Crystals with the cubic perovskite structure: formation energy, maximum zone-centre phonon frequency without LO shift, lattice parameter a and minimum optical phonon frequency

This table covers formation energy, maximum zone-centre phonon frequency without LO shift, lattice parameter a and minimum optical phonon frequency for 13 crystals with the cubic perovskite structure. The numbers come from calculations. They were run in SevenNet with SevenNet-0.

```
crystal  formation energy (eV/atom)  max. phonon at Γ, no LO shift (cm⁻¹)  a (Å)  min. optical phonon at Γ (cm⁻¹)
NdCuO3                       −1.925                                 586.5  3.834                            −57.7
CsPbCl3                      −1.605                                 105.0  5.741                             20.6
SrHfO3                       −3.399                                 553.1  4.141                            −29.1
BaInF3                       −2.445                                 111.3  4.815                           −235.8
RbCdF3                       −2.436                                 357.5  4.508                             56.0
KCdF3                        −2.417                                 378.8  4.475                            −33.6
BaLiH3                       −0.561                                1057.4  4.009                            238.7
RbCaBr3                      −2.054                                 188.4  5.739                             23.5
PbZrO3                       −2.411                                 513.6  4.209                           −136.6
HfPbO3                       −2.579                                 538.3  4.156                           −117.2
ZrGeO3                       −1.969                                 614.2  4.138                           −290.9
CsCdF3                       −2.437                                 325.4  4.568                             70.4
TaHgO3                       −1.909                                 431.2  4.026                           −112.3
```

A higher maximum zone-centre phonon frequency without LO shift mostly goes with a smaller lattice parameter a. The link is not strict. An exception is SrHfO3 compared with TaHgO3. Its maximum zone-centre phonon frequency without LO shift is higher: 553.1 cm⁻¹ versus 431.2 cm⁻¹. Its lattice parameter a is larger: 4.141 Å versus 4.026 Å. Here the lattice parameter a grows steadily: KCdF3 4.475 Å, RbCdF3 4.508 Å, CsCdF3 4.568 Å. The only change is one element, going down its group. The table lists frequencies as negative numbers in some rows. By convention, a negative value marks an imaginary frequency. So the structure is not stable in this form.